The following 9 point defects in crystals that contain iridium are listed with their change in volume per atom and distance to the site's neighbours, as calculated in UPET with PET-MAD-S 1.6.

```
crystal     crystal structure                      defect  change in volume (%)  mean distance to neighbours (Å)
Pd2PtIrSi4                 Pm                      25% Cd                 3.647                             2.77
Ti3IrSi4                   Pm                      25% Ge                 2.478                             2.61
PtIr3                    Pmmn                    12.5% Au                 0.325                             2.77
IrSnSe                 P2_1/c  Al-doped, cell of 36 atoms                -0.858                             2.62
IrRu3                    P3m1                    11.1% Pt                 0.142                             2.71
Al3Ir                P6_3/mmc                    4.17% Zn                -0.143                             2.52
Cr3Ir                   Pm-3n                    12.5% Ru                 0.005                             2.55
NiIrSi2                Pmn2_1                      25% Cu                -1.219                             2.54
ScIr2             cubic Laves   Y-doped, cell of 24 atoms                 1.074                             3.14
```

Y-doped ScIr2 has the largest distance to the site's neighbours in the table (3.14 Å), Al3Ir with 4.17% Zn the smallest (2.52 Å). Crystals with a larger distance to the site's neighbours mostly have a larger change in volume per atom as well. Against the tendency: distance to the site's neighbours 2.77 Å for PtIr3 with 12.5% Au and 2.61 Å for Ti3IrSi4 with 25% Ge, change in volume per atom 0.325 % and 2.478 %. The change in volume per atom of PtIr3 with 12.5% Au is thus smaller despite its larger distance to the site's neighbours. Likewise, Al-doped IrSnSe has a larger distance to the site's neighbours than Cr3Ir with 12.5% Ru (2.62 Å against 2.55 Å) and still a smaller change in volume per atom (-0.858 % against 0.005 %). Although Ti3IrSi4 with 25% Ge and Al-doped IrSnSe are nearly equal in distance to the site's neighbours, at 2.61 Å and 2.62 Å, their change in volume per atom differs clearly, at 2.478 % and -0.858 %.